## Computed density and band gap for crystals that contain oxygen

The table lists density and band gap for 8 crystals that contain oxygen, calculated with r2SCAN in GPAW.

```
crystal              density (g/cm³)  band gap (eV)
ZnCd2O3 (P-6m2)                6.619           0.00
CeO2 (fluorite)                7.088           2.18
KLaHfTiO6 (F-43m)              6.455           2.86
MnAl2O4 (spinel)               4.134           3.09
ScBiO3 (R3c)                   7.243           3.60
LaYAl2O6 (P-3m1)               4.956           4.15
Li2O (antifluorite)            2.010           5.70
SiO2 (P3_121)                  2.626           6.60
```

Density ranges from 2.010 g/cm³ for Li2O to 7.243 g/cm³ for ScBiO3. The table shows band gap falling as density rises. Crystals with a higher density mostly have a smaller band gap. ScBiO3 and ZnCd2O3 go against this tendency. ScBiO3 has the higher density (7.243 g/cm³ against 6.619 g/cm³), yet its band gap is larger: 3.60 eV against 0.00 eV.